### Band gap, ionisation energy and electron affinity, calculated for films that contain bismuth

For each of 15 films that contain bismuth, the table gives the band gap, ionisation energy and electron affinity as calculated with HSE06@PBE in GPAW. The geometries used were relaxed with PBEsol in advance.

```
crystal              crystal structure                     film  band gap (eV)  ionisation energy (eV)  electron affinity (eV)
CsBiF6(11-20)                      R-3                    4.0 Å          5.680                    11.3                     5.6
CsBiHF5(11-20)                       –    8 Å, H at the surface          5.519                     9.6                     4.1
TaBiO4(110)                   I4_1/amd                    7.9 Å          4.356                     8.2                     3.9
KBiS2(11-20)                      R-3m                   12.3 Å          2.505                     4.9                     2.4
NaBiSe2(11-20)                     R3m                    9.8 Å          2.048                     5.7                     3.6
AgBi2S3Br(010)                  P2_1/m                   10.0 Å          2.044                     6.0                     3.9
CdBiS2Cl(001)                     Pnma                   12.5 Å          1.894                     5.7                     3.8
Rb2K3Bi5S10(11-20)                   –  10 Å, Rb at the surface          1.865                     4.6                     2.7
BiSbTe2Se(010)                      Cm                    4.2 Å          1.786                     5.2                     3.4
Bi2Se3(001)                       Pnma                   11.4 Å          1.648                     5.8                     4.1
K3Ag2Bi5S10(11-20)                   –  10 Å, Ag at the surface          1.390                     5.7                     4.3
Pb2Bi2Te5(010)                      Cm                   12.7 Å          1.371                     5.1                     3.8
CaMg2Bi2(0001)                   P-3m1                    7.6 Å          1.311                     4.2                     2.9
LiBiTeSe(100)                   Pmn2_1                    6.7 Å          1.074                     5.2                     4.1
Al4Ga2Bi3Sb3(11-20)                  –   9 Å, Bi at the surface          1.003                     4.6                     3.6
```

As a tendency, a larger electron affinity goes with a higher ionisation energy. Compare K3Ag2Bi5S10(11-20) with TaBiO4(110): the electron affinity is 4.3 eV against 3.9 eV, so larger for K3Ag2Bi5S10(11-20), while the ionisation energy of K3Ag2Bi5S10(11-20) is lower, 5.7 eV against 8.2 eV.

A further exception is LiBiTeSe(100) against NaBiSe2(11-20). LiBiTeSe(100) has the larger electron affinity (4.1 eV against 3.6 eV), yet its ionisation energy, at 5.2 eV, is lower than the 5.7 eV of NaBiSe2(11-20). Averaged over the 3 crystals that contain potassium, the electron affinity is 3.1 eV. The remaining crystals average 3.9 eV. Values of electron affinity range from 2.4 eV for KBiS2(11-20) to 5.6 eV for CsBiF6(11-20).